We calculate the minimum direct gaps of 15 crystals that contain oxygen with WC, running Quantum ESPRESSO, and collect the results in this table. A prior relaxation with LDA provides the crystal structures for these calculations. We derive the mean atomic mass from the chemical formula, not from the calculations.

| crystal | structure | minimum direct gap (eV) | mean atomic mass (u) |
|---|---|---|---|
| HfWO5 | Pmn2_1 | 0.8 | 63 |
| Sr2ZrHfS2O4 | I4/m | 2.6 | 57 |
| ZrHfO4 | Pmmn | 4.3 | 56 |
| WSnO5 | Pmn2_1 | 1.1 | 55 |
| BaTi2PbO6 | Fm-3m | 2.0 | 54 |
| Sr2ZrSnS2O4 | I4/m | 3.0 | 51 |
| Ba2ZrTiO6 | P4/mmm | 2.1 | 51 |
| Sr2HfTiO6 | Amm2 | 2.8 | 50 |
| ScTaO4 | P2/c | 4.2 | 48 |
| Hf2TiSiO8 | I-4m2 | 3.9 | 47 |
| Ga2Cd3SiO8 | Cm | 0.8 | 45 |
| AgTcO4 | I4_1/a | 1.3 | 45 |
| Si2GeO6 | C222 | 4.8 | 25 |
| Li2MnO3 | C2/m | 1.9 | 19 |
| LiBO2 | P3m1 | 4.2 | 12 |

The mean atomic mass varies without any clear dependence on the minimum direct gap.